For this part of the report we calculated the Fermi velocity and volume per atom of 12 crystals of two elements using LDA+SOC in the unnamed code, and the results are collected in the table.

| crystal | mean Fermi velocity (×10⁵ m/s) | volume per atom (Å³) |
|---|---|---|
| NiSi2 (fluorite) | 6.7 | 12.7 |
| TaPd (R-3m) | 5.2 | 15.6 |
| MoC (zinc blende) | 3.8 | 12.3 |
| ThAl2 (P6/mmm) | 4.0 | 22.3 |
| TaPd (P4/nmm) | 4.4 | 15.7 |
| TiSi2 (fluorite) | 3.2 | 16.5 |
| In2Pt (antifluorite) | 11.0 | 20.9 |
| RuSi2 (fluorite) | 5.1 | 14.6 |
| ScS (rock salt) | 7.7 | 16.6 |
| ScTe (rock salt) | 5.8 | 23.7 |
| CoSi2 (fluorite) | 7.7 | 12.2 |
| PtPb2 (fluorite) | 7.5 | 24.3 |

Knowing the Fermi velocity of a crystal in this table does not tell us much about its volume per atom.